Calculations with r2SCAN in Quantum ESPRESSO gave the band gaps of 15 crystals of space group P4/mmm, which are collected in the table below. Relaxation of the crystal structures had been carried out beforehand with PBEsol. The mean atomic mass was determined from the chemical formula and not from the calculations.

```
crystal    mean atomic mass (u)  band gap (eV)
AgAu                      152.4            0.0
SrZrCo2O6                  39.3            0.0
TaNbRu2                   119.0            0.0
IrRu                      146.6            0.0
NbW3                      161.1            0.0
K2PdBr4                    72.0            1.4
Rb2PdBr4                   85.3            1.6
Cs2PdBr4                   98.8            1.7
Rb2Zr2O5                   48.2            2.3
Sr2SO                      55.8            2.6
YH2F                       27.5            3.0
Mg3ZnO4                    25.3            3.4
Cs2IBr                    118.2            4.6
CsAlF4                     39.3            8.1
CsRbMg2F6                  38.1            8.2
```

On the whole, where the mean atomic mass was higher, the band gap was smaller. One exception was Cs2IBr, whose mean atomic mass of 118.2 u was higher than the 39.3 u of SrZrCo2O6, while its band gap, 4.6 eV, was larger than that of SrZrCo2O6, 0.0 eV. Splitting the table gave a mean band gap of 6.4 eV for the 3 crystals that contain fluorine and of 1.5 eV for the others.